The table lists band gaps for 15 crystals of space group Cmmm that contain oxygen, calculated with LDA (VWN) in FLEUR MaX-R8.1. The crystal structures had been relaxed with PBEsol before these calculations. The mean atomic mass follows directly from the formula and is not a calculated value.

```
crystal,band gap (eV),mean atomic mass (u)
TiSnO4,1.634,38.43
TiIrO4,0.000,50.68
ZrHf3O8,3.339,62.89
GePbO4,0.000,57.30
TiGeO4,1.162,30.75
HfSiO4,1.760,45.10
Mg3ZnO4,3.369,25.29
NbVO4,0.000,34.64
TiSiO4,1.020,23.32
ZrHfO4,3.596,55.62
SnTeO4,0.620,51.72
TaWO4,0.000,71.46
TiNbO4,0.000,34.13
TaPO4,0.000,45.99
BaSrHf2O6,3.543,67.79
```

The band gap grows steadily down the group: TiSiO4 1.020 eV, TiGeO4 1.162 eV, TiSnO4 1.634 eV. No clear link between the mean atomic mass and the band gap is visible here.

Calculated with LDA (VWN), band gaps usually come out smaller than measured.